For 9 crystals of space group P4/nmm I give here the formation energy, band gap on the k-point mesh and maximum atomic spin moment. The values come from my own calculations with PBE+U, run in VASP. Zero stands for any gap under 0.1 eV. The column of mean atomic mass needs no calculation, since the formula fixes it.

```
crystal,mean atomic mass (u),formation energy (eV/atom),gap on the k-point mesh (eV),max. spin moment of an atom (μB)
EuIr2SiGe,127.42,-0.73,0.00,6.7
GdPt2P2,121.87,-0.94,0.00,6.9
LiCrPt2O4,64.14,-1.35,0.00,3.5
LiCo2BiO4,49.72,-1.50,1.37,2.6
LiVPd2O4,41.84,-1.50,1.07,1.9
CsRbCo2F8,40.69,-2.57,2.29,3.2
NaLaMnO4,40.12,-2.58,0.00,3.0
LiNiOF,25.16,-2.18,2.64,1.8
Li2CoOF2,21.13,-2.49,1.11,2.7
```

I see a general tendency for the band gap on the k-point mesh to be smaller in crystals whose maximum atomic spin moment is larger. Compare CsRbCo2F8 and LiVPd2O4. Although the maximum atomic spin moment of CsRbCo2F8 (3.2 μB) is larger than that of LiVPd2O4 (1.9 μB), the band gap on the k-point mesh of CsRbCo2F8 (2.29 eV) is larger than that of LiVPd2O4 (1.07 eV). I compared the 3 crystals that contain fluorine with the remainder. Their mean band gap on the k-point mesh is 2.01 eV, that of the others 0.41 eV.